Table of maximum atomic spin moment and gap between filled and empty levels for point defects in crystals that contain indium

The table lists 7 point defects in crystals that contain indium with their maximum atomic spin moment and gap between filled and empty levels. All values were calculated with r2SCAN0 in VASP. Before these calculations, all structures had been relaxed with PBEsol.

```
crystal,crystal structure,defect,max. spin moment of an atom (μB),gap between filled and empty levels (eV)
In4Sb3As,P-43m,"As vacancy, cell of 31 atoms",0.03,0.639
Cs2LiInCl4,P4mm,"Se-doped, cell of 32 atoms",0.52,2.640
ZnIn2Te4,I-4,"In vacancy (site 2 of 2), cell of 34 atoms",0.29,1.945
Al2In2PN3,Pm,"In vacancy (next to 2 N and 2 P), −2.4% biaxial strain in the (001) plane, cell of 31 atoms",0.57,2.121
InAlSb2,P3m1,"In-on-Sb antisite (next to 1 Al and 3 In), cell of 36 atoms",0.25,1.163
InAlN2,P3m1,"Al vacancy (site 1 of 2), cell of 31 atoms",0.59,1.494
In6SbAs2P3,P31m,"O-doped, cell of 36 atoms",0.06,0.571
```

The maximum atomic spin moment and the gap between filled and empty levels tend to rise together. A larger maximum atomic spin moment usually comes with a larger gap between filled and empty levels. Among the departures from this tendency is the Al vacancy in InAlN2. Its maximum atomic spin moment of 0.59 μB exceeds the 0.52 μB of Se-doped Cs2LiInCl4, whereas its gap between filled and empty levels (1.494 eV) is smaller than the 2.640 eV found for Se-doped Cs2LiInCl4. Of all crystals here, the Al vacancy in InAlN2 has the largest maximum atomic spin moment. Its value is 0.59 μB. The smallest maximum atomic spin moment belongs to the As vacancy in In4Sb3As, with 0.03 μB.